Here we collect 6 films with (110) faces and their net spin moment per atom, mean nearest-neighbour distance, density of states near the Fermi level and surface energy. Every value was calculated with PBEsol, using the unnamed plane-wave code.

```
crystal        crystal structure   film  net moment per atom (μB)  mean nearest-neighbour distance (Å)  DOS within 0.2 eV of the Fermi level (states/eV per atom)  surface energy (J/m²)
Fe3Sn(110)                 Fm-3m  4.2 Å                       1.8                               2.4547                                                        0.9                  1.633
FeCo2Ni3(110)               P4mm  3.5 Å                       1.5                               2.3456                                                        1.4                  2.724
AlFe(110)              CsCl type  6.2 Å                       0.8                               2.4483                                                        1.2                  2.389
ErYCu2(110)              Heusler  4.8 Å                       0.6                               2.7251                                                        2.2                  1.070
AlCoCu(110)                 I4mm  6.0 Å                       0.3                               2.4057                                                        1.0                  2.031
VAlCo2(110)              Heusler  4.0 Å                       0.0                               2.2985                                                        1.2                  2.378
```

The highest surface energy in the table belongs to FeCo2Ni3(110) (2.724 J/m²), the lowest surface energy to ErYCu2(110) (1.070 J/m²). On the whole, the surface energy and the mean nearest-neighbour distance move in opposite directions: a higher surface energy tends to come with a smaller mean nearest-neighbour distance. The trend breaks for FeCo2Ni3(110) and VAlCo2(110). FeCo2Ni3(110) has a surface energy of 2.724 J/m² and VAlCo2(110) one of 2.378 J/m², yet the mean nearest-neighbour distance is 2.3456 Å for FeCo2Ni3(110) and 2.2985 Å for VAlCo2(110), so larger for FeCo2Ni3(110). The mean surface energy is 2.378 J/m² for the 3 crystals that contain cobalt and 1.697 J/m² for all other crystals in the table.